For this exercise we take 8 crystals that contain oxygen and tabulate their mean nearest-neighbour distance, minimum direct gap, effective hole mass and density, values that were calculated with RPBE using SIESTA.

| crystal | mean nearest-neighbour distance (Å) | minimum direct gap (eV) | hole mass (mₑ) | density (g/cm³) |
|---|---|---|---|---|
| Hf2Ti3O10 (R-3m) | 2.096 | 1.6 | 0.691 | 7.100 |
| BaTiO3 (R3m) | 2.054 | 3.3 | 1.605 | 5.550 |
| ScAl2InO6 (R3) | 1.955 | 3.2 | 2.259 | 4.905 |
| Mg2TiSiO6 (R3) | 1.890 | 3.4 | 1.780 | 3.635 |
| LiTaO3 (R-3) | 1.981 | 4.5 | 1.937 | 6.576 |
| KTaO3 (R-3) | 2.096 | 4.6 | 2.646 | 5.501 |
| ScAlO3 (R3c) | 1.939 | 4.7 | 1.176 | 3.906 |
| LaSc2BiO6 (R32) | 2.173 | 1.8 | 3.759 | 6.392 |

Broadly speaking, the crystals with a larger mean nearest-neighbour distance are also those with a higher density, though the link is a tendency rather than a rule. A case that runs against it is KTaO3, whose mean nearest-neighbour distance of 2.096 Å exceeds the 1.981 Å of LiTaO3, while its density of 5.501 g/cm³ is lower than the value for LiTaO3, 6.576 g/cm³. The density is highest for Hf2Ti3O10, at 7.100 g/cm³, and lowest for Mg2TiSiO6, at 3.635 g/cm³.